For 7 crystals that contain oxygen, net spin moment per atom and volume per atom were calculated with PBE+U, using VASP. The results are collected below.

| crystal | structure | net moment per atom (μB) | volume per atom (Å³) |
|---|---|---|---|
| TiNi4SiO8 | F-43m | 0.571 | 10.1 |
| FeAgGe2O6 | C222 | 0.000 | 17.1 |
| Ta2MnO6 | P4_2/mnm | 0.556 | 12.2 |
| Co4SiO7 | P6_3 | 0.750 | 10.3 |
| NaFeAs3O9 | P-6c2 | 0.000 | 15.3 |
| Ba3V2AlO9 | Cm | 0.067 | 12.8 |
| Ni2Ag2OF6 | Fd-3m | 0.000 | 12.4 |

Net spin moment per atom and volume per atom mostly change in opposite directions, with larger net spin moments per atom going along with smaller volumes per atom. Compare Co4SiO7 and TiNi4SiO8. With 0.750 μB, the net spin moment per atom of Co4SiO7 is larger than the 0.571 μB of TiNi4SiO8, yet its volume per atom, 10.3 Å³, is larger than 10.1 Å³.